CP2K calculations with revPBE+D3(BJ) provided the minimum direct gap, elastic constant C44 and volume per atom of the 7 crystals of two elements in the table. The mean atomic mass is determined by the formula and requires no calculation.

```
crystal    structure  minimum direct gap (eV)  C44 (GPa)  volume per atom (Å³)  mean atomic mass (u)
BN          wurtzite                      8.4     346.87                  5.82                    12
AlN        rock salt                      6.2     339.93                  7.99                    20
GaN         wurtzite                      1.9      88.77                 11.56                    42
CdS      zinc blende                      1.2      21.68                 24.97                    72
AlSb        wurtzite                      1.1      23.99                 28.47                    74
InSe        P6_3/mmc                      0.4      11.18                 29.02                    97
InTe        P6_3/mmc                      0.4      10.94                 34.92                   121
```

Of the crystals listed, BN has the highest elastic constant C44 (346.87 GPa) and InTe the lowest (10.94 GPa). In general, the elastic constant C44 is lower where the volume per atom is larger. AlSb and CdS are one exception. AlSb has the larger volume per atom of the two, 28.47 Å³ compared with 24.97 Å³, while its elastic constant C44, 23.99 GPa, is higher than that of CdS, 21.68 GPa. The 3 crystals that contain nitrogen have a mean elastic constant C44 of 258.52 GPa, the others a mean of 16.95 GPa.